For each of 9 crystals of space group Cm, the lattice parameter c, bulk modulus and Poisson's ratio were calculated using HSE06 as implemented in the unnamed code, and the results are collected in the following table.

```json
[
  {"crystal": "Zr4Si3Ge5", "c (Å)": 7.733, "bulk modulus (GPa)": 125.7, "Poisson's ratio": 0.204},
  {"crystal": "Al2B4Sb2AsP3", "c (Å)": 6.266, "bulk modulus (GPa)": 108.8, "Poisson's ratio": 0.202},
  {"crystal": "AlB2SbAsP", "c (Å)": 6.307, "bulk modulus (GPa)": 105.3, "Poisson's ratio": 0.203},
  {"crystal": "Al2B4Sb2As3P", "c (Å)": 6.352, "bulk modulus (GPa)": 102.7, "Poisson's ratio": 0.201},
  {"crystal": "BaSr3CaO5", "c (Å)": 8.162, "bulk modulus (GPa)": 90.1, "Poisson's ratio": 0.249},
  {"crystal": "ZnGaCuS3", "c (Å)": 6.585, "bulk modulus (GPa)": 76.0, "Poisson's ratio": 0.299},
  {"crystal": "GaCdCuS3", "c (Å)": 6.809, "bulk modulus (GPa)": 67.5, "Poisson's ratio": 0.320},
  {"crystal": "Mg2Cd2TeS3", "c (Å)": 7.252, "bulk modulus (GPa)": 51.9, "Poisson's ratio": 0.344},
  {"crystal": "Mg2Cd2Te3S", "c (Å)": 7.727, "bulk modulus (GPa)": 41.9, "Poisson's ratio": 0.336}
]
```

There is a general tendency for the Poisson's ratio to decrease as the bulk modulus increases. The trend does not hold for Zr4Si3Ge5 and Al2B4Sb2As3P. The bulk modulus is higher for Zr4Si3Ge5 (125.7 GPa) than for Al2B4Sb2As3P (102.7 GPa), but the Poisson's ratio of Zr4Si3Ge5, 0.204, is higher than the 0.201 of Al2B4Sb2As3P. Of the crystals listed, 3 contain cadmium. Their bulk modulus averages 53.8 GPa, whereas the remaining crystals average 101.4 GPa. The bulk modulus ranges from 41.9 GPa for Mg2Cd2Te3S to 125.7 GPa for Zr4Si3Ge5.

Whether each of these crystals can actually be prepared is not addressed by the calculations, and several exist only as theoretical structures.